Computed shear modulus and transverse speed of sound for crystals of space group Imm2

This entry gives the calculated shear modulus and transverse speed of sound for 9 crystals of space group Imm2, obtained with SevenNet-0 in SevenNet.

| crystal | shear modulus (GPa) | transverse speed of sound (km/s) |
|---|---|---|
| MgHg2Te2S | 10 | 1.3 |
| Cd2HgS3 | 10 | 1.3 |
| Cd2HgTe3 | 10 | 1.3 |
| Cd2HgSe3 | 12 | 1.4 |
| ZnCd2TeS2 | 14 | 1.7 |
| Zn3Hg2Se5 | 16 | 1.6 |
| NaLi2Lu3Rh3Sb3 | 18 | 1.4 |
| ZrHfW2Mo2 | 42 | 1.8 |
| Nb2CN | 134 | 4.2 |

In the series Cd2HgS3 1.3 km/s, Cd2HgSe3 1.4 km/s, Cd2HgTe3 1.3 km/s, one element moves down its group of the periodic table, but the transverse speed of sound does not change in one direction throughout. Crystals with a higher shear modulus tend to have a higher transverse speed of sound as well, though not in every case. Against the trend, the transverse speed of sound of NaLi2Lu3Rh3Sb3 is lower than that of ZnCd2TeS2, 1.4 km/s against 1.7 km/s, although its shear modulus is higher, 18 GPa against 14 GPa.